## Results for films that contain hafnium: work function and density of states near the Fermi level

The table lists work function and density of states near the Fermi level for 9 films that contain hafnium, calculated with r2SCAN in GPAW. Relaxation was done separately, with PBEsol, ahead of these calculations.

```
crystal          crystal structure                    film  work function (eV)  DOS within 0.2 eV of the Fermi level (states/eV per atom)
HfCu2P2(0001)                P-3m1                  18.3 Å                4.44                                                      0.124
HfTa2V2C5(010)                Immm                   4.4 Å                3.25                                                      0.333
ZrHfN2(100)                   Pmmn                   9.4 Å                3.95                                                      0.476
Hf2Ge2BiSb(100)                  –  8 Å, Bi at the surface                4.05                                                      0.520
Hf2Ge2SbP(100)                   –   8 Å, P at the surface                4.30                                                      0.532
Hf2GaSi(100)                Pmn2_1                   7.4 Å                4.07                                                      0.537
HfOs(110)                CsCl type                  11.4 Å                4.61                                                      0.550
HfTiSi4(010)                  Amm2                   7.2 Å                4.57                                                      0.600
Hf3Ti2Nb4(100)                   –  7 Å, Nb at the surface                4.60                                                      1.416
```

The work function ranges from 3.25 eV for HfTa2V2C5(010) to 4.61 eV for HfOs(110). As a rule, though not without exceptions, a crystal with a larger work function also has a higher density of states near the Fermi level. HfCu2P2(0001) and Hf2Ge2BiSb(100) run against this: HfCu2P2(0001) has the larger work function (4.44 eV against 4.05 eV), yet its density of states near the Fermi level is lower, 0.124 states/eV per atom against 0.520 states/eV per atom. With almost equal work function, 4.61 eV for HfOs(110) and 4.60 eV for Hf3Ti2Nb4(100), the two still differ clearly in density of states near the Fermi level, at 0.550 states/eV per atom and 1.416 states/eV per atom.